**Bulk modulus and Debye temperature of crystals that contain copper**

The table below lists the bulk modulus and Debye temperature of 12 crystals that contain copper. All values were calculated with PET-OMat-S in UPET.

| crystal | structure | bulk modulus (GPa) | elastic Debye temperature (K) |
|---|---|---|---|
| Cd2Cu3AgI8 | C2 | 15.3 | 122 |
| Ac4CuHgGe2 | R-3m | 48.7 | 144 |
| GaCuAg5Sn | Amm2 | 75.7 | 160 |
| Cd2Cu3AgSn2Se8 | C2 | 50.2 | 201 |
| HfCuSn | P-62m | 110.4 | 270 |
| Zr2Ti2CuAg | P4mm | 101.1 | 285 |
| AlCuPt | P3m1 | 143.7 | 289 |
| Zn4NiCu3 | I4/mmm | 120.3 | 308 |
| NiCu3Pt2Ir3 | P31m | 223.5 | 332 |
| TiCu4W | F-43m | 160.6 | 349 |
| CoCu | Amm2 | 166.9 | 398 |
| Co7Cu | Cmm2 | 175.9 | 455 |

When the crystals were compared, those with a higher Debye temperature mostly also had a higher bulk modulus. An exception to this was CoCu: its Debye temperature (398 K) was higher than that of NiCu3Pt2Ir3 (332 K), but its bulk modulus (166.9 GPa) was lower than that of NiCu3Pt2Ir3 (223.5 GPa). It should be kept in mind that calculations of this kind cannot tell whether every one of these crystals can be made. Some have only been proposed on paper.